**The longitudinal speed of sound and bulk modulus of crystals of space group Cm, as calculated**

All values in the table come from SevenNet-0 calculations in SevenNet, and they cover the longitudinal speed of sound and bulk modulus of 19 crystals of space group Cm.

```
crystal        longitudinal speed of sound (km/s)  bulk modulus (GPa)
SiGe8Sn                                     3.593                46.4
CoNi4Pt3Si8                                 5.036               163.4
MgZn4O5                                     6.023               126.0
ScAlGaInS6                                  4.900                58.4
Cd3Pb3Te3SeS2                               2.947                44.2
Al4In4P7N                                   5.380                71.1
AlIn5P6                                     4.787                59.4
ScAlGaInSe6                                 3.160                35.1
GaCdCuS3                                    4.535                61.9
Mg2Zn3O5                                    6.388               122.4
Si3Ge3SnC                                   4.837                69.8
Al4BP5                                      7.815                98.1
Al3GaIn2P3N3                                5.397                82.4
TaAgPt3                                     3.873               210.3
Hf3Nb3CrN7                                  6.143               284.8
Ge11C                                       3.763                52.1
BaSrHfTiO6                                  5.908               127.2
TaNb2Al7Cu2                                 5.669               144.5
MgZn2Cd3O6                                  5.074               108.1
```

Where the bulk modulus is higher, the longitudinal speed of sound tends to be higher too. Compare TaAgPt3 with Al3GaIn2P3N3. The bulk modulus of TaAgPt3 is higher (210.3 GPa against 82.4 GPa), and still its longitudinal speed of sound of 3.873 km/s is lower than that of Al3GaIn2P3N3, which is 5.397 km/s. Al4BP5 has the highest longitudinal speed of sound in the table, at 7.815 km/s, and Cd3Pb3Te3SeS2 the lowest, at 2.947 km/s. The 3 crystals that contain germanium have a mean longitudinal speed of sound of 4.064 km/s, and the others one of 5.190 km/s.

These results don't settle which of the crystals can be made. A few of them exist only on paper.